**Selected crystals that contain nickel: calculated degree of spin polarisation near the Fermi level and net spin moment per atom**

This table contains calculated degree of spin polarisation near the Fermi level and net spin moment per atom for 7 crystals that contain nickel. Method: PBEsol. Code: Quantum ESPRESSO 7.5. Crystal structures were relaxed beforehand with LDA. Unlike the other columns, the mean atomic mass requires no calculation beyond the formula.

| crystal | structure | degree of spin polarisation (%) | net moment per atom (μB) | mean atomic mass (u) |
|---|---|---|---|---|
| CoNiC2O6 | R-3 | 98.99 | 0.50 | 23.76 |
| Fe2CoNiB4 | Pm | 60.81 | 0.12 | 34.07 |
| FeNi4PdPt2 | Pmmm | 44.88 | 0.80 | 98.40 |
| MnFeNi6 | P4/mmm | 30.08 | 1.21 | 57.87 |
| MnFeNi4Pt2 | Pmmm | 18.59 | 1.19 | 91.96 |
| Mn2NiAuO4 | Pmmm | 15.75 | 1.14 | 53.69 |
| Fe2CoNi | P4/mmm | 6.23 | 1.62 | 57.33 |

CoNiC2O6 has the highest degree of spin polarisation near the Fermi level in the table, 98.99 %. The lowest is that of Fe2CoNi, 6.23 %. Crystals with a larger net spin moment per atom tend to have a lower degree of spin polarisation near the Fermi level. An exception is MnFeNi6: its net spin moment per atom is larger than that of Mn2NiAuO4 (1.21 μB against 1.14 μB), yet its degree of spin polarisation near the Fermi level is higher (30.08 % against 15.75 %). Crystals that contain manganese (3 in the table) average 21.47 % in degree of spin polarisation near the Fermi level, against 52.73 % for the others.